**Calculated mean nearest-neighbour distance and density of crystals with the antifluorite structure that contain sulfur**

The following table gives calculated values for 6 crystals with the antifluorite structure that contain sulfur: the mean nearest-neighbour distance and density, obtained with PET-OMat-S in UPET. Of the listed quantities, the mean atomic mass is the one that does not depend on the calculations, since the formula determines it.

```
crystal  mean atomic mass (u)  mean nearest-neighbour distance (Å)  density (g/cm³)
Li2S                       15                               2.4670             1.65
K2S                        37                               3.2346             1.76
Na2S                       26                               2.8440             1.83
Rb2S                       68                               3.3931             2.80
Cs2S                       99                               3.5642             3.55
Cu2S                       53                               2.4110             6.12
```

No crystal in the table has a mean nearest-neighbour distance above that of Cs2S, which is 3.5642 Å, and none has one below that of Cu2S, which is 2.4110 Å. Crystals with a higher mean atomic mass tend to have a larger mean nearest-neighbour distance as well, though not without exception. The trend does not hold for Cu2S and Na2S. Although Cu2S has the higher mean atomic mass, 53 u compared with 26 u, its mean nearest-neighbour distance of 2.4110 Å is smaller than that of Na2S, 2.8440 Å. The mean nearest-neighbour distance grows steadily down the group, as the series Li2S 2.4670 Å, Na2S 2.8440 Å, K2S 3.2346 Å, Rb2S 3.3931 Å, Cs2S 3.5642 Å shows.